### Calculated volume per atom and net spin moment per atom of crystals of space group I-4m2

The table lists the volume per atom and net spin moment per atom of 8 crystals of space group I-4m2, calculated with PBEsol in VASP. Mean atomic masses follow from the composition and are not outputs of the calculations.

| crystal | volume per atom (Å³) | mean atomic mass (u) | net moment per atom (μB) |
|---|---|---|---|
| SrMnAuAs2 | 20.929 | 97.87 | 0.8 |
| SrEuGe4 | 23.694 | 88.35 | 1.1 |
| SrMnAgAs2 | 20.913 | 80.05 | 0.8 |
| SrMnCuAs2 | 19.287 | 71.19 | 0.7 |
| CoNi2Ru3Si3 | 13.476 | 62.64 | 0.2 |
| CaMnFeAs2 | 16.673 | 60.14 | 0.5 |
| ErScP2O8 | 11.148 | 33.51 | 0.2 |
| TiFeO4 | 10.768 | 27.95 | 0.0 |

The net spin moment per atom spans from 0.0 μB for TiFeO4 to 1.1 μB for SrEuGe4. Crystals with a larger net spin moment per atom tend to have a larger volume per atom as well. For the 4 crystals that contain strontium, the net spin moment per atom averages 0.9 μB, compared with 0.2 μB for the rest.